## Crystals of space group P-1 and their calculated effective electron mass, volume per atom and density

For this numerical experiment the effective electron mass, volume per atom and density of 14 crystals of space group P-1 were calculated with PBEsol, using VASP, and the results are collected in the following table.

| crystal | electron mass (mₑ) | volume per atom (Å³) | density (g/cm³) |
|---|---|---|---|
| Ag2PbP2O7 | 1.387 | 13.7 | 6.026 |
| Sc6Al4GaInN12 | 0.422 | 10.2 | 4.939 |
| KNaGa2O4 | 0.303 | 11.4 | 4.849 |
| ZrGe2SnO8 | 0.310 | 10.0 | 6.655 |
| Sc3Al2InN6 | 0.526 | 10.5 | 5.088 |
| Cs2SiTe4 | 0.680 | 42.4 | 4.496 |
| Ca2MgBi2H4O10 | 0.509 | 12.2 | 4.909 |
| Ca2MgP2H4O10 | 0.472 | 9.7 | 2.983 |
| Cs3Mg3Br5Cl4 | 0.370 | 29.3 | 3.826 |
| V2AlGaO8 | 2.307 | 9.5 | 4.780 |
| PdPt3Se4S4 | 0.593 | 21.3 | 7.393 |
| YNbO4 | 1.624 | 12.2 | 5.587 |
| BaGe2O5 | 0.318 | 12.4 | 6.086 |
| NaSb3H2O9 | 0.400 | 13.1 | 4.514 |

Within the table, Cs2SiTe4 has the largest volume per atom, at 42.4 Å³, while V2AlGaO8 has the smallest, at 9.5 Å³. No evident connection between the volume per atom and the effective electron mass can be read from the table.